We calculated the band gaps of 9 crystals of space group Ama2 with HSE06, running the calculations in VASP. The table gathers the results. Before these calculations, the crystal structures had been relaxed with a different method, r2SCAN. Unlike the other values, the mean atomic mass is simply worked out from the formula of each crystal.

| crystal | mean atomic mass (u) | band gap (eV) |
|---|---|---|
| CdCu2SiTe4 | 97.25 | 1.087 |
| ZnCu2GeSe4 | 72.62 | 0.795 |
| Ag2HgSnS4 | 82.91 | 0.676 |
| CdCu2SnTeSe3 | 90.34 | 0.394 |
| Ag2HgGeTe3Se | 118.84 | 0.164 |
| ZnCu2GeS4 | 49.17 | 0.000 |
| CdAg2SiTe4 | 108.33 | 0.000 |
| Cu2HgGeS4 | 66.07 | 0.000 |
| CdAg2SnSe4 | 95.34 | 0.000 |

Plotting band gap against mean atomic mass for these crystals would give no clear trend.